# Band gaps: calculated values for crystals that contain zirconium

The table lists the band gaps of 9 crystals that contain zirconium, calculated with G0W0@PBE in VASP. The structures were not relaxed with the method used here but were obtained earlier with PBEsol. Unlike the calculated properties, the mean atomic mass requires nothing beyond the formula.

| crystal | band gap (eV) | mean atomic mass (u) |
|---|---|---|
| Ca2ZrTiO6 (Fm-3m) | 4.09 | 31.52 |
| Zr3TiO8 (P-4m2) | 3.83 | 37.46 |
| ZrMoO5 (Pm) | 1.90 | 38.17 |
| ZrO2 (P2_1/c) | 5.15 | 41.07 |
| Rb2ZrF6 (P-3m1) | 10.97 | 41.79 |
| Zr2HfTiS4O4 (C2) | 1.51 | 50.09 |
| BaCaZrHfO6 (F-43m) | 5.02 | 54.31 |
| ZrHfO4 (P-4m2) | 5.89 | 55.62 |
| ZrPtGe (half-Heusler) | 1.52 | 119.64 |

Sorted by mean atomic mass, the crystals show no systematic order in band gap. The band gap is largest for Rb2ZrF6 (10.97 eV) and smallest for Zr2HfTiS4O4 (1.51 eV).